The table below lists the Poisson's ratio and density of 8 crystals that contain tin, which we calculate with PET-MAD-S 1.6 in UPET 0.3.1.

```
crystal           Poisson's ratio  density (g/cm³)
CuPdSn2 (R3)               0.3774             8.66
Ge3Sn3N8 (R3)              0.3046             6.17
Si8GeSn6C (Cm)             0.2848             4.46
SnSb (rock salt)           0.2600             6.96
Si7Ge3Sn3C (Cm)            0.2432             4.26
Si4GeSnPbC5 (Pm)           0.2316             5.65
MgSn2P2 (R-3m)             0.2209             4.77
NaSnP (P6_3mc)             0.2132             3.79
```

The Poisson's ratio is highest for CuPdSn2, at 0.3774, and lowest for NaSnP, at 0.2132. In most cases, a crystal with a higher Poisson's ratio also has a higher density. An exception is Si8GeSn6C: its Poisson's ratio of 0.2848 is higher than that of Si4GeSnPbC5 (0.2316), while its density of 4.46 g/cm³ is lower than that of Si4GeSnPbC5 (5.65 g/cm³).